Calculated maximum atomic spin moment and distance to the site's neighbours of point defects in crystals that contain selenium

Below are 16 point defects in crystals that contain selenium with their maximum atomic spin moment and distance to the site's neighbours. All values come from PBE+D3(BJ) calculations run in VASP 6.6.1.

```json
[
  {"crystal": "Sb2Se3", "crystal structure": "Pnma", "defect": "12.5% Ti", "max. spin moment of an atom (μB)": 0.7, "mean distance to neighbours (Å)": 2.692},
  {"crystal": "ScVSe2S2", "crystal structure": "P3m1", "defect": "Br-doped, cell of 24 atoms", "max. spin moment of an atom (μB)": 0.7, "mean distance to neighbours (Å)": 2.579},
  {"crystal": "Al4SeS3", "crystal structure": "P3m1", "defect": "P-doped, cell of 32 atoms", "max. spin moment of an atom (μB)": 0.2, "mean distance to neighbours (Å)": 2.286},
  {"crystal": "ZrSnSeS3", "crystal structure": "P3m1", "defect": "N-doped, cell of 24 atoms", "max. spin moment of an atom (μB)": 0.5, "mean distance to neighbours (Å)": 2.197},
  {"crystal": "Bi2Se3", "crystal structure": "Pnma", "defect": "6.25% Cr", "max. spin moment of an atom (μB)": 2.9, "mean distance to neighbours (Å)": 2.863},
  {"crystal": "VSbSe4", "crystal structure": "P-6m2", "defect": "6.25% Cl", "max. spin moment of an atom (μB)": 1.0, "mean distance to neighbours (Å)": 2.886},
  {"crystal": "VMoSeS3", "crystal structure": "P3m1", "defect": "Sb-doped, cell of 24 atoms", "max. spin moment of an atom (μB)": 0.5, "mean distance to neighbours (Å)": 2.812},
  {"crystal": "VMoSe3S", "crystal structure": "P3m1", "defect": "8.33% P, −1% biaxial strain in the (0001) plane", "max. spin moment of an atom (μB)": 0.8, "mean distance to neighbours (Å)": 2.400},
  {"crystal": "Sn4SeS7", "crystal structure": "Pm", "defect": "As-doped, cell of 24 atoms", "max. spin moment of an atom (μB)": 0.2, "mean distance to neighbours (Å)": 2.741},
  {"crystal": "ZrHf2Se3S3", "crystal structure": "P3m1", "defect": "V-doped, cell of 36 atoms", "max. spin moment of an atom (μB)": 1.2, "mean distance to neighbours (Å)": 2.491},
  {"crystal": "SiSe2", "crystal structure": "P2_1/c", "defect": "6.25% Cl", "max. spin moment of an atom (μB)": 0.2, "mean distance to neighbours (Å)": 2.612},
  {"crystal": "TaSe2", "crystal structure": "P6_3/mmc", "defect": "V-doped, cell of 24 atoms", "max. spin moment of an atom (μB)": 1.2, "mean distance to neighbours (Å)": 2.542},
  {"crystal": "TaVSe4", "crystal structure": "P-6m2", "defect": "6.25% Sb, −0.8% biaxial strain in the (0001) plane", "max. spin moment of an atom (μB)": 0.9, "mean distance to neighbours (Å)": 2.706},
  {"crystal": "WMo3Se8", "crystal structure": "Pmm2", "defect": "Fe-doped, cell of 24 atoms", "max. spin moment of an atom (μB)": 1.9, "mean distance to neighbours (Å)": 2.458},
  {"crystal": "TiSn2Se6", "crystal structure": "P-3m1", "defect": "12.5% In", "max. spin moment of an atom (μB)": 0.1, "mean distance to neighbours (Å)": 2.731},
  {"crystal": "VSe2", "crystal structure": "CdI2 type", "defect": "Cl-doped, cell of 27 atoms", "max. spin moment of an atom (μB)": 0.1, "mean distance to neighbours (Å)": 2.507}
]
```

No clear trend connects the maximum atomic spin moment with the distance to the site's neighbours here. Among the 3 crystals that contain tin, the maximum atomic spin moment averages 0.3 μB. The other crystals average 0.9 μB.